Lattice parameter a, shear modulus and transverse speed of sound across crystals with the cubic perovskite structure

Calculations with HSE06 in VASP gave the lattice parameter a, shear modulus and transverse speed of sound listed here. The table holds 9 crystals with the cubic perovskite structure.

| crystal | a (Å) | shear modulus (GPa) | transverse speed of sound (km/s) |
|---|---|---|---|
| CaSiO3 | 3.570 | 170.14 | 6.328 |
| SrTiO3 | 3.898 | 124.60 | 4.921 |
| KTaO3 | 3.988 | 137.76 | 4.431 |
| NaTaO3 | 3.941 | 124.72 | 4.272 |
| LiTaO3 | 3.924 | 116.19 | 4.233 |
| BaZrO3 | 4.193 | 102.14 | 4.049 |
| SrSnO3 | 4.059 | 99.75 | 3.975 |
| TaAgO3 | 3.958 | 105.79 | 3.425 |
| CsPbBr3 | 5.962 | 8.59 | 1.375 |

The transverse speed of sound ranges from 1.375 km/s for CsPbBr3 to 6.328 km/s for CaSiO3. Sort the crystals by shear modulus. The transverse speed of sound then mostly rises along the list. So a higher shear modulus tends to go with a higher transverse speed of sound. KTaO3 and SrTiO3 are one exception. The shear modulus of KTaO3 is higher (137.76 GPa against 124.60 GPa). But its transverse speed of sound is lower (4.431 km/s against 4.921 km/s).